# Debye temperature, elastic constant C11, elastic constant C44 and bulk modulus calculated for crystals of two elements

This table records the calculated Debye temperature, elastic constant C11, elastic constant C44 and bulk modulus for 17 crystals of two elements. All calculations were done with MACE-MPA-0+D3(BJ) in MACE.

| crystal | elastic Debye temperature (K) | C11 (GPa) | C44 (GPa) | bulk modulus (GPa) |
|---|---|---|---|---|
| InP (wurtzite) | 276 | 109.05 | 25.9 | 68.3 |
| NbP (I4_1md) | 569 | 443.17 | 111.7 | 258.8 |
| ZnSe (wurtzite) | 263 | 101.31 | 22.9 | 66.6 |
| ZnTe (wurtzite) | 204 | 79.45 | 16.2 | 51.8 |
| NaN3 (R-3m) | 399 | 46.75 | 15.1 | 33.7 |
| TiO2 (P3_121) | 269 | 35.73 | 12.8 | 13.5 |
| CaO (rock salt) | 665 | 224.38 | 76.6 | 112.9 |
| ZnSe (zinc blende) | 265 | 85.12 | 39.1 | 65.2 |
| AlN (zinc blende) | 913 | 300.67 | 172.2 | 210.6 |
| InSb (zinc blende) | 177 | 56.50 | 26.3 | 44.9 |
| CdTe (wurtzite) | 138 | 52.58 | 8.7 | 38.1 |
| HfO2 (fluorite) | 496 | 600.21 | 65.5 | 259.3 |
| AgI (wurtzite) | 89 | 35.20 | 3.4 | 30.1 |
| BSb (zinc blende) | 388 | 194.17 | 70.9 | 140.1 |
| CdSe (zinc blende) | 155 | 50.77 | 17.8 | 43.8 |
| GaSb (zinc blende) | 233 | 73.14 | 37.9 | 54.3 |
| SrS (rock salt) | 341 | 123.27 | 27.1 | 52.9 |

The bulk modulus and the elastic constant C11 mostly rose together: crystals with a higher bulk modulus generally showed a higher elastic constant C11. Comparing ZnSe (wurtzite) with SrS went against the tendency: the bulk modulus of ZnSe (wurtzite) was higher (66.6 GPa against 52.9 GPa), yet its elastic constant C11 was lower (101.31 GPa against 123.27 GPa). The bulk modulus ranged from 13.5 GPa for TiO2 to 259.3 GPa for HfO2, so these two crystals had the lowest and the highest bulk modulus in the set.